Using UPET 0.3.1 with PET-OMat-S, density and volume per atom were calculated for 17 crystals of space group Pmm2. The table gives the results. The column for mean atomic mass is taken from the formula of each crystal.

| crystal | density (g/cm³) | volume per atom (Å³) | mean atomic mass (u) |
|---|---|---|---|
| Co2NiCu | 9.01 | 11.1 | 60.03 |
| Al5NiAg2 | 5.43 | 15.6 | 51.17 |
| TiTaV2Si4 | 6.38 | 14.4 | 55.38 |
| AlIn3Sb4 | 5.12 | 34.8 | 107.31 |
| Al2SbP | 3.42 | 25.1 | 51.67 |
| BaNiTeS | 5.63 | 26.2 | 88.92 |
| AlInAsN | 5.10 | 18.8 | 57.68 |
| ZnPbSbP | 6.04 | 29.2 | 106.33 |
| Si5Ge2C | 3.38 | 18.3 | 37.21 |
| GaInBiAs | 6.16 | 31.6 | 117.11 |
| Co5Pd3Si2Ge2 | 8.93 | 12.6 | 67.95 |
| Sr2TaBiO6 | 6.32 | 17.4 | 66.12 |
| LaZrHf2 | 9.59 | 25.4 | 146.78 |
| ZrTi2MoSi4 | 5.22 | 15.7 | 49.41 |
| CsGeI2Br | 4.39 | 40.8 | 107.85 |
| AlGaIn2As2P2 | 4.48 | 24.9 | 67.27 |
| Co2Ni2AsP3 | 6.59 | 12.7 | 50.39 |

Between Co2NiCu (11.1 Å³) and CsGeI2Br (40.8 Å³) lies the whole spread of volume per atom in this table. Broadly, where the volume per atom is larger, the mean atomic mass is higher too. Not every pair fits. Si5Ge2C has 18.3 Å³ for the volume per atom and Co2NiCu has 11.1 Å³, but the mean atomic mass of Si5Ge2C (37.21 u) is lower than that of Co2NiCu (60.03 u).